Crystals of space group P3m1 that contain selenium: elastic constant C12, density and longitudinal speed of sound

Listed: elastic constant C12, density and longitudinal speed of sound of 15 crystals of space group P3m1 that contain selenium. All values were calculated with r2SCAN in GPAW 26.7.0.

| crystal | C12 (GPa) | density (g/cm³) | longitudinal speed of sound (km/s) |
|---|---|---|---|
| Pb3TeSeS | 26.6 | 7.9 | 3.3 |
| ZnHgSeS | 47.4 | 6.4 | 3.7 |
| ZnCd2Se3 | 40.5 | 5.5 | 3.8 |
| Cd4TeSeS2 | 43.4 | 5.3 | 3.7 |
| ZnCd2Te2Se | 34.0 | 5.6 | 3.5 |
| ZnHgSe2 | 42.3 | 6.8 | 3.4 |
| Mg3HgSe2S2 | 45.6 | 4.1 | 4.4 |
| Zn3HgSeS3 | 50.4 | 5.5 | 4.4 |
| Zn2CdSe3 | 41.4 | 5.4 | 4.1 |
| MgCdHgSe3 | 40.7 | 5.6 | 3.5 |
| ZnCdHgSe3 | 39.1 | 6.3 | 3.5 |
| Zn2Hg2SeS3 | 45.6 | 6.3 | 3.8 |
| Zn2Cd2SeS3 | 47.9 | 4.8 | 4.4 |
| HgCdSe2 | 44.4 | 6.7 | 3.2 |
| Hg3TeSeS | 38.3 | 7.6 | 2.9 |

The highest density in the table is found for Pb3TeSeS (7.9 g/cm³), the lowest for Mg3HgSe2S2 (4.1 g/cm³). A higher longitudinal speed of sound tends to go with a lower density, though not in every case. ZnHgSeS and ZnCd2Te2Se run against this. ZnHgSeS has the higher longitudinal speed of sound (3.7 km/s against 3.5 km/s), but its density, 6.4 g/cm³, is higher than the 5.6 g/cm³ of ZnCd2Te2Se.